Table of minimum direct gap and density for crystals of two elements

For 6 crystals of two elements, the table gives the minimum direct gap and density as calculated with GAM in VASP. Unlike the other values, the mean atomic mass follows directly from the formula.

<table>
<tr><th>crystal</th><th>structure</th><th>minimum direct gap (eV)</th><th>density (g/cm³)</th><th>mean atomic mass (u)</th></tr>
<tr><td>WO3</td><td>P4/nmm</td><td>0.61</td><td>6.57</td><td>57.96</td></tr>
<tr><td>Sc2Se3</td><td>C2/m</td><td>1.02</td><td>4.23</td><td>65.37</td></tr>
<tr><td>YP5</td><td>P2_1/m</td><td>1.10</td><td>3.28</td><td>40.63</td></tr>
<tr><td>Sc2S3</td><td>C2/m</td><td>1.57</td><td>2.83</td><td>37.22</td></tr>
<tr><td>Sc2O3</td><td>C2/m</td><td>3.93</td><td>3.67</td><td>27.58</td></tr>
<tr><td>CO2</td><td>I-42d</td><td>8.46</td><td>3.16</td><td>14.67</td></tr>
</table>

For minimum direct gap, the values run between 0.61 eV for WO3 and 8.46 eV for CO2. The table shows a tendency for minimum direct gap to fall where mean atomic mass rises. The tendency does not hold for Sc2Se3 and WO3. With 65.37 u against 57.96 u, Sc2Se3 has the higher mean atomic mass, yet its minimum direct gap (1.02 eV) is larger than that of WO3 (0.61 eV). We see a steady fall of the minimum direct gap in the series Sc2O3 3.93 eV, Sc2S3 1.57 eV, Sc2Se3 1.02 eV, in which one element moves down its group.